The table below gives the minimum direct gaps of 10 crystals of space group P4/mmm, calculated with PBE in FLEUR. The geometries were taken from an earlier relaxation with LDA. Unlike the other values, the mean atomic mass is fixed by the formula and was not calculated.

```
crystal    mean atomic mass (u)  minimum direct gap (eV)
ScAlN2                    24.99                     0.65
MgZnO2                    30.42                     3.23
LaYAl2O6                  37.78                     3.59
ScInN2                    46.95                     1.11
RbKCl2                    48.87                     5.38
BaSn2PbO6                 67.79                     2.23
Ba2HfPbO6                 75.63                     1.06
ZrHfPb2O6                 78.01                     2.46
BaHf2PbO6                 79.75                     3.75
HfPbSO2                   89.95                     1.38
```

There is no evident connection here between minimum direct gap and mean atomic mass. Of the crystals listed, RbKCl2 has the largest minimum direct gap (5.38 eV) and ScAlN2 the smallest minimum direct gap (0.65 eV).